The table holds 18 crystals of space group P4/mmm that contain bismuth. It lists their mean nearest-neighbour distance, formation energy and density. VASP 6.6.1 was used to compute these with PBE. With PBE, calculated volumes are usually slightly too large. This makes the densities slightly too low.

```
crystal	mean nearest-neighbour distance (Å)	formation energy (eV/atom)	density (g/cm³)
KHf2BiO6	2.220	-2.6382	8.31
NaZr2BiO6	2.228	-2.4983	5.99
Sr2TiBiO6	2.173	-2.3733	6.04
LiNb2BiO6	2.164	-2.0583	6.34
DyBi2IO4	2.459	-1.8969	8.41
Na2TaBiO6	2.168	-1.7964	6.49
Mg2ScBiO6	2.137	-1.6557	4.82
AlFeBi2O6	2.058	-1.5165	8.88
AlRuBi2O6	2.075	-1.3472	9.02
NaLaBiI	3.291	-1.0864	5.70
KHf2BiS6	2.659	-1.0061	5.40
SrCa2BiP	2.953	-0.9193	4.15
KHf2BiSe6	2.788	-0.8149	6.31
LiBiS2	2.725	-0.6672	5.32
NaBi	3.450	-0.3068	6.62
TlBiSeO	2.746	-0.1615	8.71
TlAuBi2	3.383	0.1139	12.23
Zn4Bi2S	2.789	0.2126	6.63
```

Of all crystals here, Zn4Bi2S has the highest formation energy. Its value is 0.2126 eV/atom. The lowest formation energy is that of KHf2BiO6, at -2.6382 eV/atom. The mean nearest-neighbour distance mostly grows with the formation energy. A few crystals may break this pattern. An exception: AlFeBi2O6 has a formation energy of -1.5165 eV/atom, above the -2.6382 eV/atom of KHf2BiO6. Its mean nearest-neighbour distance, 2.058 Å, is smaller than the 2.220 Å of KHf2BiO6. In the series KHf2BiO6 -2.6382 eV/atom, KHf2BiS6 -1.0061 eV/atom, KHf2BiSe6 -0.8149 eV/atom, one element moves down its group. The formation energy increases every time. The mean formation energy is -1.7942 eV/atom for the 10 crystals that contain oxygen. It is -0.5593 eV/atom for the others.